## Table of Debye temperature and Young's modulus for crystals that contain platinum

Listed here are 8 crystals that contain platinum with their Debye temperature and Young's modulus, all calculated with SevenNet-l3i5 using SevenNet 0.13.0.

```
crystal	elastic Debye temperature (K)	Young's modulus (GPa)
Co4NiCu2Pt (P2/m)	378	192.52
Ni5Pt (C2/m)	361	186.24
Mn3Ni7PdPt (Pmmm)	380	181.77
Zr4CoPt3Si4 (Pm)	333	163.82
NiPdPt2 (Pmmm)	261	157.30
Pt2Ru2SiGe (R3m)	275	140.97
Cu2AgPt (R3m)	270	129.89
InCuAgPt (Pmmm)	198	75.95
```

The values of Debye temperature span the interval between InCuAgPt, with 198 K, and Mn3Ni7PdPt, with 380 K. On the whole, a higher Young's modulus goes with a higher Debye temperature. Co4NiCu2Pt is an exception: its Young's modulus is higher than that of Mn3Ni7PdPt (192.52 GPa against 181.77 GPa), yet its Debye temperature is lower (378 K against 380 K). Averaged over the 4 crystals that contain nickel, the Debye temperature is 345 K. For the others the mean is 269 K.

Not all of the crystals considered here are necessarily obtainable in practice, as calculations of this kind cannot show that. Some are purely hypothetical.